Below are 12 films with (100) faces with their surface energy and mean nearest-neighbour distance, calculated with PET-MAD-S 1.6 using UPET.

| crystal | crystal structure | film | surface energy (J/m²) | mean nearest-neighbour distance (Å) |
|---|---|---|---|---|
| PtMo(100) | Pmma | 11.2 Å | 2.5 | 2.668 |
| TaNbAsP(100) | Imm2 | 5.1 Å | 2.6 | 2.478 |
| GaAu(100) | Pnma | 9.3 Å | 0.9 | 2.585 |
| Ta2Ga3(100) | P4/m | 16.0 Å | 1.7 | 2.662 |
| WMoSi4(100) | C2/m | 8.1 Å | 2.4 | 2.543 |
| LiAgF2(100) | Pmn2_1 | 9.4 Å | 0.4 | 1.938 |
| Cu2Pt(100) | C2/m | 4.0 Å | 2.1 | 2.488 |
| NaZn2Ga2(100) | I4/mmm | 7.9 Å | 0.7 | 2.618 |
| PdPtSi2(100) | Pmn2_1 | 7.1 Å | 1.5 | 2.378 |
| HfWO4(100) | Pmn2_1 | 4.5 Å | 1.9 | 1.922 |
| ZrTi(100) | Pmmn | 7.6 Å | 1.9 | 2.911 |
| TiW2(100) | C2/m | 3.9 Å | 3.2 | 2.530 |

The mean nearest-neighbour distance does not follow the surface energy in any clear way. The largest mean nearest-neighbour distance belongs to ZrTi(100) (2.911 Å), the smallest mean nearest-neighbour distance to HfWO4(100) (1.922 Å).